Point defects in crystals that contain beryllium and their distance to the site's neighbours, maximum atomic spin moment and maximum gap near the Fermi level

The table below lists the distance to the site's neighbours, maximum atomic spin moment and maximum gap near the Fermi level of 8 point defects in crystals that contain beryllium, all calculated at the PBEsol level with the unnamed plane-wave code.

| crystal | crystal structure | defect | mean distance to neighbours (Å) | max. spin moment of an atom (μB) | max. gap near the Fermi level (eV) |
|---|---|---|---|---|---|
| CsBe2BO3F2 | R32 | N-doped, cell of 36 atoms | 1.45 | 0.398 | 4.15 |
| BeO | wurtzite | 2.78% P | 1.98 | 0.287 | 4.33 |
| BeS | zinc blende | Ge-doped, cell of 54 atoms | 2.26 | 0.436 | 1.02 |
| BeSe | zinc blende | Ge-doped, cell of 54 atoms | 2.29 | 0.419 | 1.20 |
| BeCd3S4 | P-43m | Sb-doped, cell of 32 atoms | 2.40 | 0.178 | 0.80 |
| BeTe | zinc blende | Sn-doped, cell of 54 atoms | 2.48 | 0.302 | 0.99 |
| BeAg2SiS4 | I-4 | Sb-doped, cell of 40 atoms | 2.51 | 0.111 | 1.14 |
| MgBe4Se4S | Imm2 | Sb-doped, cell of 50 atoms | 2.55 | 0.153 | 1.56 |

There is a general tendency for the maximum atomic spin moment to be smaller in those crystals whose distance to the site's neighbours is larger. Compare Ge-doped BeS with N-doped CsBe2BO3F2. With 2.26 Å against 1.45 Å, Ge-doped BeS has a larger distance to the site's neighbours, yet its maximum atomic spin moment of 0.436 μB is larger than the 0.398 μB of N-doped CsBe2BO3F2. Consider Sn-doped BeTe and Sb-doped BeAg2SiS4. Their distances to the site's neighbours are nearly equal, 2.48 Å against 2.51 Å, whereas their maximum atomic spin moments, 0.302 μB against 0.111 μB, are not.